Here are 12 crystals that contain chromium. The maximum zone-centre phonon frequency without LO shift, density, minimum optical phonon frequency and density of states near the Fermi level in each row come from PBEsol calculations run in VASP 6.6.1.

```
crystal             max. phonon at Γ, no LO shift (cm⁻¹)  density (g/cm³)  min. optical phonon at Γ (cm⁻¹)  DOS within 0.2 eV of the Fermi level (states/eV per atom)
CrNi3 (P-6m2)                                     326.02            8.987                              102                                                       1.51
CrNi4 (I4/m)                                      290.46            9.153                              212                                                       1.23
Cr2In (I4/mmm)                                    345.72            8.592                              165                                                       0.91
CrRh3 (Cu3Au type)                                235.85           11.462                              169                                                       0.91
NbCrSi (P3m1)                                     392.70            6.539                               69                                                       0.89
Cr3Si (Fm-3m)                                     390.69            6.815                              190                                                       0.86
Cr2C (CdI2 type)                                  716.63            6.745                              271                                                       0.72
Cr3Ga (Pm-3n)                                     324.72            8.042                              146                                                       0.66
CrCoRuSi (F-43m)                                  308.43            8.483                              219                                                       0.57
CrC2 (P6_222)                                     734.15            6.041                             -474                                                       0.51
CrFeB4 (P-6m2)                                    771.92            5.432                              271                                                       0.48
NbCrN2 (P4/mmm)                                   540.56            7.435                               46                                                       0.45
```

Sorting by maximum zone-centre phonon frequency without LO shift does not bring the minimum optical phonon frequency into any clear order. One thing to read off this table: a negative frequency here is an imaginary frequency written with a minus sign. Where one appears, the structure is not stable in this form.